For 10 crystals of space group R-3m that contain palladium we ran r2SCAN calculations in VASP. The table shows the resulting volume per atom, maximum atomic spin moment and density. The mean atomic mass does not come out of the calculations but follows from the chemical formula. Keep in mind that not every crystal listed here has necessarily been made. Some are known only from calculations, and these calculations cannot show whether they can be made.

\begin{tabular}{lrrrr}
\hline
crystal & mean atomic mass (u) & volume per atom (Å³) & max. spin moment of an atom (μB) & density (g/cm³) \\
\hline
Li3Fe3PdO8 & 28.18 & 9.80 & 4.113 & 4.777 \\
MnPdO2 & 48.34 & 11.59 & 3.702 & 6.926 \\
FePd & 81.13 & 13.77 & 3.161 & 9.784 \\
CoPd & 82.68 & 13.13 & 2.102 & 10.452 \\
Co2Ni2Pd & 68.33 & 11.69 & 2.011 & 9.709 \\
Li3PdOs3O8 & 55.06 & 10.32 & 1.149 & 8.858 \\
NiPd & 82.56 & 13.17 & 0.995 & 10.412 \\
Li3PdRu3O8 & 37.23 & 10.06 & 0.895 & 6.144 \\
Co3CuPd4O8 & 49.63 & 10.46 & 0.810 & 7.881 \\
CoCu3Pd4O8 & 50.20 & 10.85 & 0.803 & 7.686 \\
\hline
\end{tabular}

The highest density in the table belongs to CoPd (10.452 g/cm³). The lowest density belongs to Li3Fe3PdO8 (4.777 g/cm³). Crystals with a higher mean atomic mass tend to have a higher density as well, though not in every case. Compare CoCu3Pd4O8 with Co3CuPd4O8: CoCu3Pd4O8 has a higher mean atomic mass (50.20 u versus 49.63 u), and still its density of 7.686 g/cm³ is lower than the 7.881 g/cm³ of Co3CuPd4O8. A useful relation to keep in mind: density (g/cm³) = 1.6605 × mean atomic mass (u) / volume per atom (Å³). The 6 crystals that contain oxygen have a mean density of 7.045 g/cm³. For the others the mean is 10.089 g/cm³.